## Films with (110) faces: electron affinity, ionisation energy and band gap

The table covers 7 films with (110) faces. Each row gives the electron affinity, ionisation energy and band gap as calculated with PBEsol in Quantum ESPRESSO. The crystal structures were relaxed with r2SCAN beforehand, and these calculations use those geometries.

```
crystal	crystal structure	film	electron affinity (eV)	ionisation energy (eV)	band gap (eV)
BeS(110)	zinc blende	10.3 Å	3.68	6.47	2.8
SiO2(110)	C222_1	4.4 Å	2.75	8.37	5.6
AlAs(110)	zinc blende	14.1 Å	4.52	5.32	0.8
AlSb(110)	zinc blende	11.0 Å	4.34	4.88	0.5
NaNO2(110)	Imm2	15.2 Å	3.33	5.67	2.3
NaH(110)	rock salt	10.2 Å	1.30	4.12	2.8
SrC2(110)	I4/mmm	5.8 Å	2.78	4.64	1.9
```

SiO2(110) has the largest band gap in the table at 5.6 eV, and AlSb(110) the smallest band gap at 0.5 eV. There is a tendency for the electron affinity to be smaller where the band gap is larger. The trend breaks for BeS(110) and SrC2(110). Although BeS(110) has the larger band gap of the two (2.8 eV and 1.9 eV), its electron affinity is larger, at 3.68 eV against 2.78 eV.